Below are 7 point defects in crystals that contain silicon with their outward shift of the neighbours, maximum shift of a host atom and maximum gap near the Fermi level, all calculated with PBEsol using VASP.

```
crystal,crystal structure,defect,mean outward shift of neighbours (Å),max. shift of a host atom (Å),max. gap near the Fermi level (eV)
Si9Ge,R3m,"Si-on-Ge antisite, cell of 40 atoms",-0.03,0.037,0.447
GeSiC2,P-4m2,"C vacancy (next to 4 Ge), cell of 31 atoms",-0.01,0.030,0.962
Si2GeN4,Imma,"Ge-on-Si antisite (4-fold site), cell of 28 atoms",0.07,0.070,2.021
Hf4Si2GeSnO16,P-4m2,"Si-on-Hf antisite (site 3 of 3), cell of 24 atoms",-0.03,0.262,2.063
Zn2SiGeN4,Pc,"Ge-on-Zn antisite (site 2 of 2), cell of 32 atoms",0.16,0.390,1.561
HfSi3O8,C2,"O vacancy (site 2 of 4), cell of 23 atoms",-0.35,0.590,4.805
Al2SiO5,Pnma,"Al vacancy (4-fold site), cell of 31 atoms",0.10,0.286,4.515
```

As a tendency, the maximum gap near the Fermi level is larger where the maximum shift of a host atom is larger. The Ge-on-Zn antisite in Zn2SiGeN4 and the Si-on-Hf antisite in Hf4Si2GeSnO16 go against it. Although the maximum shift of a host atom of the Ge-on-Zn antisite in Zn2SiGeN4 (0.390 Å) is larger than that of the Si-on-Hf antisite in Hf4Si2GeSnO16 (0.262 Å), its maximum gap near the Fermi level (1.561 eV) is smaller than the 2.063 eV of the Si-on-Hf antisite in Hf4Si2GeSnO16. The O vacancy in HfSi3O8 has the largest maximum gap near the Fermi level in the table, 4.805 eV. The Si-on-Ge antisite in Si9Ge has the smallest maximum gap near the Fermi level, 0.447 eV.